Minimum direct gap, ionisation energy and surface energy for a set of films that contain selenium

Each row gives the calculated minimum direct gap, ionisation energy and surface energy of one of 15 films that contain selenium (PBEsol, GPAW 26.7.0 with local orbitals).

| crystal | crystal structure | film | minimum direct gap (eV) | ionisation energy (eV) | surface energy (J/m²) |
|---|---|---|---|---|---|
| Pb6Te3Se2S(010) | C2/m | 13.2 Å | 0.757 | 4.57 | 0.44 |
| Bi2Sb2Te5Se(010) | Cm | 4.3 Å | 1.197 | 4.65 | 0.38 |
| Pb6SeS5(10-10) | P-3m1 | 10.9 Å | 0.747 | 4.71 | 0.59 |
| Sn2SeS(11-20) | R-3m | 4.1 Å | 1.418 | 4.74 | 0.30 |
| GeSe2(110) | Pa-3 | 4.8 Å | 0.841 | 4.83 | 0.32 |
| GaCuSe2(110) | I-42d | 7.9 Å | 1.146 | 4.95 | 0.52 |
| Cd2HgTe2Se(11-20) | P3m1 | 6.8 Å | 1.236 | 5.21 | 0.32 |
| HgSe(10-10) | wurtzite | 7.5 Å | 0.595 | 5.29 | 0.22 |
| ZnCdTeSe(11-20) | P3m1 | 6.4 Å | 1.880 | 5.57 | 0.28 |
| GaAgTeSe(11-20) | P3m1 | 3.8 Å | 1.717 | 5.58 | 0.02 |
| CdSe(10-10) | wurtzite | 7.5 Å | 1.376 | 5.75 | 0.37 |
| NaInTeSe(100) | C2/m | 8.0 Å | 1.792 | 5.78 | 0.19 |
| Zn3SeS2(11-20) | P3m1 | 3.9 Å | 2.945 | 6.01 | 0.48 |
| BeSe(110) | zinc blende | 3.6 Å | 4.675 | 6.19 | 0.69 |
| MgSe(110) | zinc blende | 10.5 Å | 2.675 | 6.28 | 0.56 |

Crystals with a higher ionisation energy mostly have a larger minimum direct gap as well. HgSe(10-10) goes against this: its ionisation energy is higher than that of Bi2Sb2Te5Se(010) (5.29 eV against 4.65 eV), yet its minimum direct gap is smaller (0.595 eV against 1.197 eV). BeSe(110) has the largest minimum direct gap in the table, 4.675 eV, and HgSe(10-10) the smallest, 0.595 eV.